This table gives computed net spin moments per atom for 7 crystals of space group P-3m1. The calculations used MS2 as implemented in VASP. Before computing these properties, we relaxed each structure with PBEsol. We list the mean atomic mass for reference. It derives from the formula, not from the calculations.

| crystal | mean atomic mass (u) | net moment per atom (μB) |
|---|---|---|
| Gd2O3 | 72.50 | 2.800 |
| GdY2N3 | 62.85 | 1.167 |
| Al2FeCo3 | 47.77 | 0.841 |
| LiFeS2 | 31.73 | 0.000 |
| Pr2O3 | 65.96 | 0.800 |
| ZrCrN2 | 42.81 | 0.603 |
| AlFe2Co3 | 52.58 | 1.665 |

- The net spin moment per atom reaches its maximum of 2.800 μB for Gd2O3. Its minimum, 0.000 μB, belongs to LiFeS2.
- We observe a positive trend between the net spin moment per atom and the mean atomic mass. Exceptions may occur.
- Compare AlFe2Co3 with Pr2O3. The net spin moment per atom is larger for AlFe2Co3 (1.665 μB against 0.800 μB). The mean atomic mass is lower for AlFe2Co3 (52.58 u against 65.96 u).